**Table of lattice parameter a and density of states near the Fermi level for crystals of space group P4/mbm that contain silicon**

The data set covers 13 crystals of space group P4/mbm that contain silicon. Their lattice parameter a and density of states near the Fermi level are computed values, from r2SCAN calculations run in the unnamed code. Mean atomic mass depends only on the formula, so it is listed as given rather than computed.

<table>
<tr><th>crystal</th><th>mean atomic mass (u)</th><th>a (Å)</th><th>DOS within 0.2 eV of the Fermi level (states/eV per atom)</th></tr>
<tr><td>LiRh2Si2</td><td>53.79</td><td>6.99</td><td>0.213</td></tr>
<tr><td>Sc2AlSi2</td><td>34.61</td><td>6.57</td><td>0.303</td></tr>
<tr><td>Ti2PdSi2</td><td>51.66</td><td>6.24</td><td>0.476</td></tr>
<tr><td>Ti2PtSi2</td><td>69.40</td><td>6.20</td><td>0.570</td></tr>
<tr><td>Ti2TaSi2</td><td>66.57</td><td>6.68</td><td>0.406</td></tr>
<tr><td>Hf2TaSi2</td><td>118.82</td><td>6.80</td><td>0.336</td></tr>
<tr><td>Zr2TaSi2</td><td>83.91</td><td>6.86</td><td>0.382</td></tr>
<tr><td>Ti2IrSi2</td><td>68.82</td><td>6.10</td><td>0.468</td></tr>
<tr><td>Zr2WSi2</td><td>84.49</td><td>6.70</td><td>0.308</td></tr>
<tr><td>Hf3Si2</td><td>118.33</td><td>7.00</td><td>0.631</td></tr>
<tr><td>Ti2WSi2</td><td>67.15</td><td>6.51</td><td>0.370</td></tr>
<tr><td>LiY2Si2</td><td>48.18</td><td>7.15</td><td>0.572</td></tr>
<tr><td>LiHg2Si2</td><td>92.86</td><td>7.01</td><td>0.361</td></tr>
</table>

Of the crystals listed, Ti2IrSi2 has the smallest lattice parameter a (6.10 Å) and LiY2Si2 the largest (7.15 Å). Across these entries, lattice parameter a does not follow mean atomic mass in any obvious way. Averaged over the 5 entries that contain titanium, the lattice parameter a is 6.35 Å, compared with 6.88 Å for the rest. The series Ti2TaSi2 6.68 Å, Zr2TaSi2 6.86 Å, Hf2TaSi2 6.80 Å replaces one element by the next member of its group each time, yet the lattice parameter a shows no steady trend.